Change in volume per atom and distance to the site's neighbours: results for point defects in crystals that contain indium

Below are 10 point defects in crystals that contain indium with their change in volume per atom and distance to the site's neighbours. We computed them with PET-OMat-S, using UPET 0.3.1.

```
crystal,crystal structure,defect,change in volume (%),mean distance to neighbours (Å)
InP,wurtzite,25% Sb,8.85,2.801
GaIn4P5,Imm2,20% Se,5.13,2.759
In2SbAs,P-4m2,"Te-doped, cell of 32 atoms",1.91,2.987
InCuAgPt,Pmmm,25% Au,1.37,2.896
Y2Sc2In3N7,Imm2,7.14% C,0.73,2.353
In2Si2O7,C2/m,7.14% N,0.63,1.678
Al2GaInN4,Pm,12.5% Ge,0.46,1.919
Al2InN3,P3m1,"Hg-doped, cell of 48 atoms",0.33,2.232
Ga2InN3,P6_3mc,"O-doped, cell of 36 atoms",0.16,2.142
Sc2InN3,P3m1,8.33% O,-0.25,2.162
```

In most cases, the crystal with the larger change in volume per atom also has the larger distance to the site's neighbours. Compare In2Si2O7 with 7.14% N and Sc2InN3 with 8.33% O. In2Si2O7 with 7.14% N has a larger change in volume per atom (0.63 %, against −0.25 % for Sc2InN3 with 8.33% O), but a smaller distance to the site's neighbours (1.678 Å, against 2.162 Å). InP with 25% Sb and Te-doped In2SbAs break the trend too. The change in volume per atom is 8.85 % for InP with 25% Sb and 1.91 % for Te-doped In2SbAs, so it is larger for InP with 25% Sb. The distance to the site's neighbours is 2.801 Å for InP with 25% Sb and 2.987 Å for Te-doped In2SbAs, so InP with 25% Sb's distance to the site's neighbours is smaller. Crystals that contain nitrogen (5 of them) average 2.162 Å in distance to the site's neighbours, the rest 2.624 Å.